Crystals that contain germanium: calculated transverse speed of sound and density

For 14 crystals that contain germanium, the transverse speed of sound and density were calculated with MACE-MPA-0. The program used was MACE 0.3.16. The table below shows the results.

| crystal | structure | transverse speed of sound (km/s) | density (g/cm³) |
|---|---|---|---|
| LaTaGe2O8 | I-4m2 | 3.18 | 6.3 |
| MnCoGe2 | C2/m | 2.95 | 7.9 |
| TaW2Si4Ge2 | Cm | 3.87 | 10.4 |
| Si2GeSnO8 | Pm | 5.08 | 5.4 |
| GePb2C | P3m1 | 1.47 | 8.3 |
| Ti2GeSnO8 | P-1 | 4.43 | 5.3 |
| GePb6C5 | P31m | 1.90 | 9.2 |
| Ba4SiGe3O12 | P1 | 2.31 | 4.7 |
| CaHfRu4Ge4 | C2/m | 2.13 | 8.6 |
| SiGe4Sn3C2 | Cm | 2.26 | 5.6 |
| WSiGe | Fmm2 | 3.79 | 11.0 |
| Si3Ge5C2 | R3m | 2.75 | 4.4 |
| In2CdGeO6 | P-6m2 | 2.12 | 6.1 |
| Ir8Si7Ge | Cm | 2.65 | 12.8 |

The highest density in the table belongs to Ir8Si7Ge (12.8 g/cm³), and the lowest to Si3Ge5C2 (4.4 g/cm³). There is no clear trend linking the transverse speed of sound to the density in this set of crystals. The mean density is 5.6 g/cm³ for the 5 crystals that contain oxygen and 8.7 g/cm³ for the crystals that do not.